Here are 11 films that contain tellurium with their electron affinity, band gap and ionisation energy, all calculated with LDA in CP2K. For the structures, I rely on relaxations done with PBEsol before the present calculations.

| crystal | crystal structure | film | electron affinity (eV) | band gap (eV) | ionisation energy (eV) |
|---|---|---|---|---|---|
| KAlTe2(101) | I4/mcm | 10.7 Å | 3.13 | 1.779 | 4.91 |
| Cd5TeS4(11-20) | R3m | 8.4 Å | 4.43 | 1.358 | 5.79 |
| GeSn2Te2Se(11-20) | P3m1 | 6.4 Å | 4.41 | 0.338 | 4.75 |
| InTlTe2(101) | I4/mcm | 5.4 Å | 4.24 | 0.822 | 5.06 |
| Ag2Te(010) | P2_1/c | 6.6 Å | 4.53 | 0.486 | 5.02 |
| Zn5TeSeS3(100) | Imm2 | 5.9 Å | 3.86 | 1.328 | 5.19 |
| InTe(101) | I4/mcm | 5.4 Å | 4.34 | 0.482 | 4.83 |
| SnTe(001) | rock salt | 12.6 Å | 3.92 | 0.391 | 4.31 |
| Zn2Hg3Te4Se(11-20) | R3m | 6.6 Å | 4.04 | 1.208 | 5.25 |
| NaSbTe2(11-20) | R-3m | 10.9 Å | 4.30 | 0.482 | 4.78 |
| CdTe(11-20) | wurtzite | 11.5 Å | 3.96 | 1.515 | 5.48 |

I see a tendency for the band gap to be larger in crystals whose ionisation energy is higher. Compare Zn2Hg3Te4Se(11-20) with KAlTe2(101). The ionisation energy is 5.25 eV for Zn2Hg3Te4Se(11-20) and 4.91 eV for KAlTe2(101). The band gap is 1.208 eV and 1.779 eV. So Zn2Hg3Te4Se(11-20) has the higher ionisation energy and yet the smaller band gap. The ionisation energy ranges from 4.31 eV for SnTe(001) up to 5.79 eV for Cd5TeS4(11-20).